This table holds calculated values of the band gap, surface energy and work function for 9 films with (11-20) faces, obtained with PBE in GPAW.

| crystal | crystal structure | film | band gap (eV) | surface energy (J/m²) | work function (eV) |
|---|---|---|---|---|---|
| TaNbC(11-20) | P3m1 | 4.7 Å | 0.0 | 3.17 | 3.510 |
| TiNbAlC(11-20) | P-6m2 | 4.6 Å | 0.0 | 2.50 | 3.732 |
| TaAl(11-20) | R-3m | 5.8 Å | 0.0 | 1.83 | 3.828 |
| SrIn2P2(11-20) | P6_3/mmc | 6.2 Å | 0.0 | 0.77 | 3.969 |
| ZrRuN2(11-20) | R-3m | 6.6 Å | 0.0 | 2.56 | 3.992 |
| Ge2PbC(11-20) | P-6m2 | 3.9 Å | 0.0 | 0.71 | 4.307 |
| PtTe(11-20) | R-3m | 4.0 Å | 0.0 | 0.74 | 4.503 |
| CoNiSi2As2(11-20) | R3m | 4.1 Å | 0.0 | 0.74 | 4.749 |
| GaSe(11-20) | NiAs type | 5.7 Å | 0.0 | 0.36 | 5.027 |

The surface energy is highest for TaNbC(11-20), at 3.17 J/m², and lowest for GaSe(11-20), at 0.36 J/m². On the whole, the surface energy falls as the work function rises, with some exceptions. ZrRuN2(11-20) and TaAl(11-20) go against this tendency: ZrRuN2(11-20) has the larger work function (3.992 eV against 3.828 eV), yet its surface energy is higher (2.56 J/m² against 1.83 J/m²). SrIn2P2(11-20) and ZrRuN2(11-20) have nearly the same work function, 3.969 eV and 3.992 eV, but their surface energy differs clearly: 0.77 J/m² against 2.56 J/m². The mean surface energy is 2.13 J/m² among the 3 crystals that contain carbon and 1.17 J/m² among the others.